The table below lists ionisation energy, electron affinity and minimum direct gap for 6 films that contain hafnium, calculated with r2SCAN+rVV10 in VASP. Geometries come from an earlier relaxation with PBEsol.

| crystal | crystal structure | film | ionisation energy (eV) | electron affinity (eV) | minimum direct gap (eV) |
|---|---|---|---|---|---|
| BaLaScHfO6(001) | – | 9 Å, Sc at the surface | 6.096 | 2.003 | 4.15 |
| BaLaYHfO6(001) | – | 9 Å, Y at the surface | 5.005 | 1.265 | 3.85 |
| BaLa2HfO6(001) | – | 9 Å, La at the surface | 4.133 | 0.778 | 3.54 |
| BaLaHfBiO6(001) | – | 9 Å, Bi at the surface | 5.494 | 2.331 | 3.32 |
| BaHfS3(11-20) | P3m1 | 8.9 Å | 4.440 | 2.390 | 2.16 |
| Zr3Hf3Se4O8(001) | – | 8 Å, Se at the surface | 6.797 | 4.904 | 1.89 |

There is an inverse tendency between electron affinity and minimum direct gap. Where the electron affinity is larger, the minimum direct gap is mostly smaller. The tendency breaks for BaLaScHfO6(001) and BaLa2HfO6(001). Although the electron affinity of BaLaScHfO6(001) (2.003 eV) is larger than that of BaLa2HfO6(001) (0.778 eV), the minimum direct gap of BaLaScHfO6(001) (4.15 eV) is larger than that of BaLa2HfO6(001) (3.54 eV). The minimum direct gap of BaLaScHfO6(001) is the largest in the set (4.15 eV), and that of Zr3Hf3Se4O8(001) is the smallest (1.89 eV).